Calculations with LDA in Quantum ESPRESSO gave density of states near the Fermi level and Fermi velocity for 6 crystals of space group R-3m. The table collects the results. These calculations start from structures relaxed with PBEsol. The mean atomic mass is taken from the formula, not from the calculations.

```
crystal	DOS within 0.2 eV of the Fermi level (states/eV per atom)	mean atomic mass (u)	mean Fermi velocity (×10⁵ m/s)
TiTaC2	0.297	63.2	6.7
TiTaSi2	0.611	71.2	4.0
NbInO2	0.495	59.9	5.1
CoRh	1.556	80.9	3.6
TiTaGe2	0.600	93.5	4.0
MgPdO2	1.286	40.7	1.6
```

At 6.7 ×10⁵ m/s, TiTaC2 has the highest Fermi velocity in the table. At the other end stands MgPdO2, with 1.6 ×10⁵ m/s. A higher density of states near the Fermi level mostly goes with a lower Fermi velocity. This is a tendency, not a strict rule. One exception is CoRh. Its density of states near the Fermi level of 1.556 states/eV per atom exceeds the 1.286 states/eV per atom of MgPdO2. Its Fermi velocity, 3.6 ×10⁵ m/s, is nevertheless higher than the 1.6 ×10⁵ m/s of MgPdO2.